Point defects in crystals that contain aluminium: outward shift of the neighbours, maximum shift of a host atom and defect formation energy

This table lists the outward shift of the neighbours, maximum shift of a host atom and defect formation energy of 14 point defects in crystals that contain aluminium. We calculate all values with PET-OMAD-S in UPET.

```
crystal     crystal structure                                                      defect  mean outward shift of neighbours (Å)  max. shift of a host atom (Å)  defect formation energy (eV)
Al3SbAs2                I-4m2                                Sb vacancy, cell of 29 atoms                                −0.484                            0.6                           2.3
Al2Ga4P5N                  C2                  Ga vacancy (next to 4 P), cell of 35 atoms                                −0.289                            0.6                           4.0
La6MgAl                P4/mmm  La vacancy (next to 2 Al, 8 La and 2 Mg), cell of 31 atoms                                −0.143                            0.6                           0.9
AlGaAsN                  P3m1                                 N vacancy, cell of 35 atoms                                −0.126                            0.7                           1.7
AlGaInSb3                  Cm           Ga-on-In antisite (site 1 of 2), cell of 24 atoms                                −0.119                            0.1                          −0.1
Hf2Al3Au                 R-3m                                Al vacancy, cell of 23 atoms                                −0.093                            0.1                           2.1
Al4CuRu                  I422                                Cu vacancy, cell of 23 atoms                                −0.033                            0.0                           1.0
TiNbAl6                  C2/m  Al vacancy (next to 8 Al, 1 Nb and 3 Ti), cell of 23 atoms                                −0.032                            0.1                           2.4
Al4Ni3                   C2/m                  Ni vacancy (8-fold site), cell of 34 atoms                                −0.023                            0.1                           0.6
TaNbAl6                  C2/m  Al vacancy (next to 8 Al, 2 Nb and 2 Ta), cell of 23 atoms                                −0.023                            0.0                           2.0
Na2Al2SiGe               P4mm                                Al vacancy, cell of 23 atoms                                −0.010                            0.1                           1.5
TiNbAl12W2             I4/mmm                          Ti-on-W antisite, cell of 32 atoms                                −0.006                            0.0                          −1.2
V2AlC                P6_3/mmc                          V-on-Al antisite, cell of 32 atoms                                −0.002                            0.0                           1.1
MgAlB4                   Immm                                Al vacancy, cell of 23 atoms                                 0.022                            0.0                           1.8
```

The table's largest outward shift of the neighbours belongs to the Al vacancy in MgAlB4 (0.022 Å), its smallest to the Sb vacancy in Al3SbAs2 (−0.484 Å). The data show a tendency for the outward shift of the neighbours to fall as the maximum shift of a host atom rises, so crystals with a larger maximum shift of a host atom mostly show a smaller outward shift of the neighbours. Compare the Al vacancy in Na2Al2SiGe with the Cu vacancy in Al4CuRu: the Al vacancy in Na2Al2SiGe has a larger maximum shift of a host atom (0.1 Å against 0.0 Å), and still its outward shift of the neighbours is larger (−0.010 Å against −0.033 Å). A further exception involves the N vacancy in AlGaAsN and the Sb vacancy in Al3SbAs2. The N vacancy in AlGaAsN has the larger maximum shift of a host atom (0.7 Å against 0.6 Å), but its outward shift of the neighbours is larger (−0.126 Å against −0.484 Å).

Each defect energy describes a neutral defect whose atoms come from or go to the pure elements.